Electron affinity, mean nearest-neighbour distance and band gap of films that contain cadmium

The table holds calculated electron affinity, mean nearest-neighbour distance and band gap of 19 films that contain cadmium. Method: PBEsol. Program: VASP 6.6.1.

| crystal | crystal structure | film | electron affinity (eV) | mean nearest-neighbour distance (Å) | band gap (eV) |
|---|---|---|---|---|---|
| Cd2As2O7(110) | C2/m | 10.9 Å | 5.36 | 1.803 | 1.949 |
| ZnCdO2(11-20) | P3m1 | 8.4 Å | 5.01 | 1.983 | 0.750 |
| CdSiP2(11-20) | – | 8 Å, P at the surface | 4.67 | 2.272 | 0.501 |
| CdGeAsP(11-20) | R3m | 8.2 Å | 4.65 | 2.361 | 0.434 |
| ZnCd2Hg2S5(100) | Imm2 | 8.1 Å | 4.55 | 2.423 | 1.167 |
| MgCdO2(10-10) | R-3m | 3.6 Å | 4.52 | 2.086 | 0.471 |
| CdSe(10-10) | wurtzite | 7.4 Å | 4.38 | 2.572 | 1.319 |
| ZnCdTeSe(11-20) | R3m | 8.6 Å | 3.99 | 2.504 | 1.480 |
| MgCdS2(11-20) | R3m | 8.1 Å | 3.91 | 2.417 | 2.391 |
| ZnCdSeS(11-20) | P3m1 | 6.1 Å | 3.87 | 2.358 | 2.113 |
| CdTe(110) | zinc blende | 9.3 Å | 3.86 | 2.769 | 1.427 |
| Na2CdSnSe4(010) | C2/m | 6.0 Å | 3.83 | 2.648 | 0.677 |
| Zn2CdHg3Te6(010) | Cm | 6.7 Å | 3.78 | 2.660 | 1.602 |
| Zn3Cd2Te2S3(11-20) | R3m | 6.1 Å | 3.76 | 2.388 | 1.867 |
| Cd3TeSeS(010) | Cm | 4.3 Å | 3.66 | 2.528 | 2.020 |
| BeCd4Te3Se2(010) | Cm | 4.3 Å | 3.47 | 2.487 | 2.138 |
| CaZnCdSb2(11-20) | P3m1 | 9.1 Å | 3.38 | 2.807 | 0.702 |
| MgCd2Te2Se(11-20) | P3m1 | 4.5 Å | 3.38 | 2.635 | 2.287 |
| MgZnCd3Te5(11-20) | R3m | 4.5 Å | 3.30 | 2.686 | 2.195 |

Crystals with a larger electron affinity mostly have a smaller mean nearest-neighbour distance. CdSe(10-10) does not follow this. Its electron affinity is larger than that of Zn3Cd2Te2S3(11-20), 4.38 eV against 3.76 eV. Yet its mean nearest-neighbour distance is larger: 2.572 Å against 2.388 Å. CdTe(110) and BeCd4Te3Se2(010) likewise do not follow the tendency. For CdTe(110), the electron affinity is 3.86 eV. For BeCd4Te3Se2(010), it is 3.47 eV. The mean nearest-neighbour distance is 2.769 Å for CdTe(110) and 2.487 Å for BeCd4Te3Se2(010). So CdTe(110) has the larger electron affinity, but its mean nearest-neighbour distance is larger. CaZnCdSb2(11-20) has the largest mean nearest-neighbour distance in the table, 2.807 Å. The smallest mean nearest-neighbour distance belongs to Cd2As2O7(110), with 1.803 Å.